### Computed density and volume per atom for crystals that contain hafnium

Computed with SevenNet-0 (SevenNet): density and volume per atom for 11 crystals that contain hafnium.

```
crystal             density (g/cm³)  volume per atom (Å³)
CaHfAl2O6 (Pmma)              6.078                 10.07
ZrHfO4 (P4/mmm)               8.299                 11.13
Hf2Nb2WN5 (Immm)             11.847                 11.17
HfN (rock salt)              13.688                 11.68
EuHfAgWO6 (F-43m)             8.926                 13.36
Ba2HfTiO6 (Fm-3m)             7.116                 13.93
HfSnO4 (C2/m)                 7.038                 14.20
SrLa2Hf3O9 (P-3m1)            8.137                 14.22
BaSrHfPbO6 (Pmm2)             7.656                 15.33
La2HfPbO6 (R-3)               7.644                 16.50
ZrHf5N2 (C2)                 11.836                 17.74
```

The highest density belongs to HfN (13.688 g/cm³) and the lowest to CaHfAl2O6 (6.078 g/cm³). The density says little about the volume per atom here. For reference: density = mean atomic mass / volume per atom, and with u and Å³ the result times 1.6605 is in g/cm³. The 8 crystals that contain oxygen have a mean density of 7.612 g/cm³, the others 12.457 g/cm³.

Whether every crystal here can actually be made is not something these calculations tell you. Some are purely hypothetical.